Films with (11-20) faces: computed band gap and ionisation energy

For 9 films with (11-20) faces, the band gap and ionisation energy were computed with r2SCAN in the unnamed code. The table shows them.

| crystal | crystal structure | film | band gap (eV) | ionisation energy (eV) |
|---|---|---|---|---|
| LaYO3(11-20) | P-3m1 | 3.8 Å | 3.226 | 4.45 |
| MgTe(11-20) | NiAs type | 8.4 Å | 2.324 | 6.05 |
| ZnCdSe2(11-20) | R3m | 10.3 Å | 1.905 | 5.94 |
| GaInS3(11-20) | R3c | 9.5 Å | 1.502 | 6.78 |
| Al2In2P3N(11-20) | P3m1 | 5.8 Å | 1.343 | 5.57 |
| CoAs2O6(11-20) | P-31m | 4.8 Å | 1.342 | 6.99 |
| Al2CS(11-20) | R3m | 8.7 Å | 0.891 | 4.66 |
| Y2ZnNiO6(11-20) | R-3 | 10.9 Å | 0.850 | 6.56 |
| SiC2(11-20) | P3m1 | 5.9 Å | 0.563 | 5.18 |

The ionisation energy is highest for CoAs2O6(11-20) (6.99 eV) and lowest for LaYO3(11-20) (4.45 eV). Across these crystals, the band gap says little about the ionisation energy. Close in band gap (1.343 eV for Al2In2P3N(11-20), 1.342 eV for CoAs2O6(11-20)), the two differ clearly in ionisation energy: 5.57 eV and 6.99 eV.